## Crystals of space group R-3: band gaps

Using revPBE as implemented in FLEUR, the band gaps of 9 crystals of space group R-3 were calculated. The results are shown below. All structures used here had first been relaxed with PBE. The mean atomic mass follows from the formula, so it is not a calculated result.

```json
[
  {"crystal": "ScNbTe3", "mean atomic mass (u)": 104.1, "band gap (eV)": 0.000},
  {"crystal": "ScNbSe3", "mean atomic mass (u)": 75.0, "band gap (eV)": 0.000},
  {"crystal": "Ba2LaTaO6", "mean atomic mass (u)": 69.1, "band gap (eV)": 3.743},
  {"crystal": "La2FeBiO6", "mean atomic mass (u)": 63.9, "band gap (eV)": 0.218},
  {"crystal": "InTlF6", "mean atomic mass (u)": 54.1, "band gap (eV)": 2.770},
  {"crystal": "Li2IrOsO6", "mean atomic mass (u)": 49.2, "band gap (eV)": 0.000},
  {"crystal": "GaInO3", "mean atomic mass (u)": 46.5, "band gap (eV)": 1.593},
  {"crystal": "La2AlFeO6", "mean atomic mass (u)": 45.7, "band gap (eV)": 0.757},
  {"crystal": "Si", "mean atomic mass (u)": 28.1, "band gap (eV)": 0.000}
]
```

No clear connection between the mean atomic mass and the band gap can be seen among these crystals.